**Bulk modulus and density of crystals that contain oxygen**

The table holds the bulk modulus and density of 17 crystals that contain oxygen. All values are my own calculations with MACE-MPA-0, run in MACE 0.3.16. Keep in mind that calculations of this kind do not establish that the crystals can be made. Some exist only on paper.

```
crystal            structure  bulk modulus (GPa)  density (g/cm³)
Si2GeSnO8                 P1                36.9              2.9
Ca4SbPO                 Amm2                50.5              3.2
MgCuO2                   R3m               118.8              4.2
KNa2AuO               P4/mmm                31.8              4.2
Cu4SiGeO8                I-4               110.5              4.8
BaTi2SnO6               Pmm2                55.1              4.9
Cr3FeO6                   R3               135.2              5.0
MgZn2CdO4                 Cm               106.5              5.1
LiAgO                    R3m                63.0              5.8
BeCdO2                Pmn2_1               134.3              5.9
MnCd2SiO6              Fm-3m               169.5              6.6
Sr2RuPbO6               C2/m               109.1              7.0
Nd2AlGaO6                R-3               180.9              7.0
Ba2CaHf3O9            P4/mmm               162.5              7.6
LuGaO3      cubic perovskite               196.1              8.9
RhIr3O8                 P2/m               236.6             10.1
SrMgPt6O8               Pm-3               177.2             11.8
```

There is a tendency for the bulk modulus to be higher in crystals whose density is higher, but it does not hold for every pair. LiAgO does not fit this: its density is higher than that of MgCuO2 (5.8 g/cm³ against 4.2 g/cm³), yet its bulk modulus is lower (63.0 GPa against 118.8 GPa). Another case that does not fit is Sr2RuPbO6 compared with Cr3FeO6. The density of Sr2RuPbO6 is higher (7.0 g/cm³ for Sr2RuPbO6, 5.0 g/cm³ for Cr3FeO6), while its bulk modulus is lower (109.1 GPa for Sr2RuPbO6, 135.2 GPa for Cr3FeO6). The highest bulk modulus here belongs to RhIr3O8, at 236.6 GPa. At the other end is KNa2AuO, with 31.8 GPa.